### Sheets that contain tin: ionisation energy and minimum direct gap

Each row is one of 9 sheets that contain tin. The ionisation energy and minimum direct gap come from calculations with LDA. The program was SIESTA.

```
crystal          form  ionisation energy (eV)  minimum direct gap (eV)
SnO2     single layer                   8.646                     3.18
Hf2SnS6  single layer                   6.607                     1.41
Sn2SeS3  single layer                   6.560                     1.04
SnBr2    single layer                   6.518                     2.62
SnS2         3 layers                   6.513                     1.54
SnSe2        4 layers                   5.882                     0.79
TiSnSe4  single layer                   5.808                     0.35
HfSnO3   single layer                   5.523                     3.83
SnO          2 layers                   4.531                     2.02
```

Of all the crystals here, HfSnO3 has the largest minimum direct gap: 3.83 eV. At the other end sits TiSnSe4, with 0.35 eV. Sorting by minimum direct gap does not sort by ionisation energy. In this set they seem unrelated.